For 8 films that contain cobalt I calculated the surface energy and mean nearest-neighbour distance with LDA, using CP2K, and the following table sets out the results.

| crystal | crystal structure | film | surface energy (J/m²) | mean nearest-neighbour distance (Å) |
|---|---|---|---|---|
| ZrCo2Si2(100) | I4/mmm | 7.4 Å | 3.05 | 2.303 |
| AlCoO3(10-11) | R-3 | 7.9 Å | 3.04 | 1.793 |
| CoNiSi4(11-20) | R-3m | 5.7 Å | 1.98 | 2.272 |
| Al3CoCu(11-20) | P3m1 | 8.1 Å | 1.87 | 2.371 |
| CoNi2Si6(100) | Immm | 3.8 Å | 1.80 | 2.270 |
| ZnCo2Ge(110) | Heusler | 6.0 Å | 1.78 | 2.382 |
| CaCo2P2(100) | I4/mmm | 3.8 Å | 1.76 | 2.250 |
| CoGe(001) | P2_13 | 9.3 Å | 1.70 | 2.308 |

I find the largest mean nearest-neighbour distance for ZnCo2Ge(110), at 2.382 Å, and the smallest for AlCoO3(10-11), at 1.793 Å. A plot of surface energy against mean nearest-neighbour distance for these crystals would show no clear trend. With 2.303 Å and 2.308 Å, ZrCo2Si2(100) and CoGe(001) are almost equal in mean nearest-neighbour distance. Their surface energy, however, is 3.05 J/m² and 1.70 J/m².